The table covers 8 films with (110) faces. Its columns give the electron affinity, band gap and ionisation energy, as calculated with HSE06@PBE in GPAW 26.7.0. All structures were first relaxed with PBE. The values were then calculated on these structures.

```
crystal      crystal structure    film  electron affinity (eV)  band gap (eV)  ionisation energy (eV)
Li2O(110)         antifluorite  14.7 Å                    1.29            4.9                   6.156
LiCl(110)            rock salt   9.1 Å                    1.41            6.3                   7.683
SrH2(110)             fluorite  10.4 Å                    1.48            2.4                   3.888
K3GaP2(110)               C2/c  14.6 Å                    2.17            1.8                   3.940
RbAu(110)            CsCl type  17.8 Å                    2.69            1.0                   3.665
SiO2(110)               rutile   9.0 Å                    3.64            5.5                   9.129
GaAs(110)          zinc blende   8.1 Å                    3.66            1.7                   5.330
SnO2(110)                I-42d  10.3 Å                    5.93            3.1                   9.083
```

Crystals with a larger band gap mostly have a higher ionisation energy as well. The tendency does not hold for SrH2(110) and GaAs(110). The band gap of SrH2(110) is larger: 2.4 eV against 1.7 eV. But its ionisation energy is lower: 3.888 eV against 5.330 eV. Averaged over the 3 crystals that contain oxygen, the ionisation energy is 8.123 eV. Averaged over the others, it is 4.901 eV. The ionisation energy of SiO2(110) is 9.129 eV. This is the highest value in the table. The ionisation energy of RbAu(110) is the lowest, at 3.665 eV.